**Calculated work function and density of states near the Fermi level of films with (010) faces**

The table below lists the work function and density of states near the Fermi level of 8 films with (010) faces, all calculated with PBE in CP2K. Structural relaxation was done in a separate step with PBEsol, ahead of these calculations.

\begin{tabular}{lrrrr}
\hline
crystal & crystal structure & film & work function (eV) & DOS within 0.2 eV of the Fermi level (states/eV per atom) \\
\hline
HfTi3N2(010) & Amm2 & 10.4 Å & 3.34 & 0.73 \\
InSn(010) & C2/m & 10.1 Å & 3.94 & 0.52 \\
TaNb2N3(010) & Cm & 5.9 Å & 4.19 & 0.61 \\
Co2AsP(010) & Pmn2\_1 & 15.6 Å & 4.57 & 0.64 \\
Pd3P(010) & Pnma & 7.4 Å & 4.59 & 0.38 \\
PdSi(010) & Pnma & 10.4 Å & 4.63 & 0.34 \\
CoNiSiGe(010) & Pmn2\_1 & 10.5 Å & 4.79 & 0.78 \\
TiIrSi2(010) & P2\_1/m & 4.0 Å & 4.98 & 0.54 \\
\hline
\end{tabular}

The work function spans from 3.34 eV for HfTi3N2(010) up to 4.98 eV for TiIrSi2(010). Sorting by work function leaves the density of states near the Fermi level without a clear pattern. A nearly equal work function, 4.57 eV for Co2AsP(010) and 4.63 eV for PdSi(010), does not mean a similar density of states near the Fermi level: here it is 0.64 states/eV per atom against 0.34 states/eV per atom.